# Results for crystals that contain aluminium: mean nearest-neighbour distance, minimum direct gap and density

Calculations were carried out with CP2K at the LDA level for 14 crystals that contain aluminium. The mean nearest-neighbour distance, minimum direct gap and density obtained are listed below. The mean atomic mass was determined from the formula of each crystal, not from the calculations.

```
crystal      structure  mean nearest-neighbour distance (Å)  minimum direct gap (eV)  density (g/cm³)  mean atomic mass (u)
GaAl3N4          I-42m                               1.8820                     3.38              4.1                 25.84
ScAl2N3          P-3m1                               1.9703                     2.43              3.6                 23.49
YAl2Ga2InN6         Cm                               1.9327                     1.80              5.3                 40.10
ScAlAs2           P3m1                               2.4784                     1.59              3.7                 55.45
AlGaInN3            Cm                               1.9326                     1.43              5.8                 42.26
Al2Ga2AsP3        Amm2                               2.3547                     1.41              3.7                 45.16
Al6AsP5          P-4m2                               2.3606                     1.39              2.7                 32.64
Al2InN3           P3m1                               1.9056                     1.33              4.9                 35.13
AlSb          wurtzite                               2.6386                     1.05              4.4                 74.37
AlGa2InSe6          Cm                               2.4501                     1.04              5.5                 75.51
Al4SbAs3           R3m                               2.4597                     0.86              4.0                 56.81
InAlSb2          I-42d                               2.6806                     0.69              5.2                 96.33
AlGa2Sb3          Imm2                               2.6250                     0.59              5.3                 88.62
AlGa5Sb6            Pm                               2.6228                     0.28              5.5                 92.18
```

- A higher mean atomic mass is, in most cases, accompanied by a larger mean nearest-neighbour distance.
- Not every pair fits. For AlGaInN3 the mean atomic mass is 42.26 u and the mean nearest-neighbour distance is 1.9326 Å. For Al6AsP5 they are 32.64 u and 2.3606 Å. The mean nearest-neighbour distance of AlGaInN3 is smaller, although its mean atomic mass is higher.
- An exception is likewise recorded for Al2InN3 relative to ScAl2N3. The higher mean atomic mass belongs to Al2InN3, at 35.13 u against 23.49 u, yet a mean nearest-neighbour distance of 1.9056 Å is obtained for Al2InN3, which is smaller than the 1.9703 Å of ScAl2N3.

Volumes calculated with LDA are usually slightly smaller than measured ones, so the densities come out slightly too high.